We start from 14 aluminium vacancies. For each of them the table gives the defect formation energy, maximum shift of a host atom and outward shift of the neighbours, calculated at the PBE level with the unnamed code.

\begin{tabular}{lrrrrr}
\hline
crystal & crystal structure & defect & defect formation energy (eV) & max. shift of a host atom (Å) & mean outward shift of neighbours (Å) \\
\hline
Al4Cu3 & C2/m & Al vacancy (next to 7 Al and 5 Cu), cell of 34 atoms & 0.560 & 0.27 & -0.04 \\
AlAg & R-3m & Al vacancy, cell of 31 atoms & 0.595 & 0.03 & -0.02 \\
Al13Os4 & C2/m & Al vacancy (site 4 of 7), cell of 33 atoms & 0.786 & 0.57 & -0.12 \\
Al3NiCu2 & P2/m & Al vacancy (next to 4 Cu and 4 Ni), cell of 23 atoms & 1.364 & 0.18 & -0.03 \\
Al2Cu & antifluorite & Al vacancy, cell of 47 atoms & 1.770 & 0.03 & -0.01 \\
VAl3 & I4/mmm & Al vacancy (site 2 of 2), cell of 35 atoms & 1.822 & 0.20 & -0.06 \\
Al2CuIr & Cmme & Al vacancy (12-fold site), cell of 31 atoms & 2.102 & 0.27 & -0.05 \\
Zr2Al & I4/mcm & Al vacancy, cell of 23 atoms & 2.222 & 0.03 & 0.00 \\
AlInP2 & R3m & Al vacancy (site 3 of 4), cell of 47 atoms & 4.873 & 0.39 & 0.01 \\
Al3GaIn2P6 & Cm & Al vacancy (site 1 of 2), cell of 35 atoms & 4.896 & 0.30 & -0.02 \\
TiNbAl2Ru4 & R-3m & Al vacancy, cell of 31 atoms & 4.934 & 0.04 & 0.00 \\
YAlO3 & R32 & Al vacancy, cell of 39 atoms & 8.856 & 1.19 & 0.29 \\
Al4Bi2O9 & Pbam & Al vacancy (6-fold site), cell of 29 atoms & 11.401 & 0.67 & 0.31 \\
Al2O3 & R-3c & Al vacancy, cell of 39 atoms & 11.625 & 0.23 & 0.16 \\
\hline
\end{tabular}

No crystal in the table exceeds the Al vacancy in Al4Bi2O9 in outward shift of the neighbours (0.31 Å), and none falls below the Al vacancy in Al13Os4 (−0.12 Å). Compare the defect formation energy with the outward shift of the neighbours: where one is higher, the other is usually larger too.

Compare the Al vacancy in VAl3 with the Al vacancy in AlAg. Although the Al vacancy in VAl3 has the higher defect formation energy of the two (1.822 eV against 0.595 eV), its outward shift of the neighbours of −0.06 Å is smaller than the −0.02 Å of the Al vacancy in AlAg. If we take only the 3 crystals that contain oxygen, we find a mean outward shift of the neighbours of 0.25 Å, compared with −0.03 Å for all others. The defect energies are for neutral defects, with atoms exchanged with the pure elements.